### Calculated volume per atom and density of crystals that contain tellurium

I calculated the volume per atom and density of 9 crystals that contain tellurium with PBE in VASP 6.6.1 and list the results in the table below. Unlike the other columns, the mean atomic mass requires no calculation and is derived from the formula alone.

| crystal | volume per atom (Å³) | mean atomic mass (u) | density (g/cm³) |
|---|---|---|---|
| TeSeO2 (P4/mmm) | 21.697 | 60 | 4.6 |
| Cd4Te2SeS (P2/m) | 25.442 | 102 | 6.7 |
| Ge2SnTeSe2 (Immm) | 26.115 | 92 | 5.8 |
| GeBi2Te4 (R-3m) | 32.065 | 143 | 7.4 |
| Cd3Te2S (P-3m1) | 26.067 | 104 | 6.6 |
| ZnSn2Te3 (P-3m1) | 29.734 | 114 | 6.4 |
| La2CdTe4 (I-42d) | 32.587 | 129 | 6.6 |
| Mg2TeS (P3m1) | 28.302 | 52 | 3.1 |
| AlIn3Te4 (Cmcm) | 33.279 | 110 | 5.5 |

In general, the mean atomic mass is higher where the density is higher, although the trend is not strict. An exception: Cd4Te2SeS has a higher density than ZnSn2Te3 (6.7 g/cm³ against 6.4 g/cm³), yet its mean atomic mass of 102 u is lower than the 114 u of ZnSn2Te3. I find ZnSn2Te3 less dense than Cd4Te2SeS despite its heavier atoms. The reason is the volume per atom, 29.734 Å³ for ZnSn2Te3 against 25.442 Å³ for Cd4Te2SeS, since density is the mean atomic mass divided by that volume. Among the crystals, 3 contain cadmium. Their mean density is 6.6 g/cm³, compared with 5.5 g/cm³ for the others. At the upper end of the density values lies GeBi2Te4 with 7.4 g/cm³. At the lower end lies Mg2TeS with 3.1 g/cm³.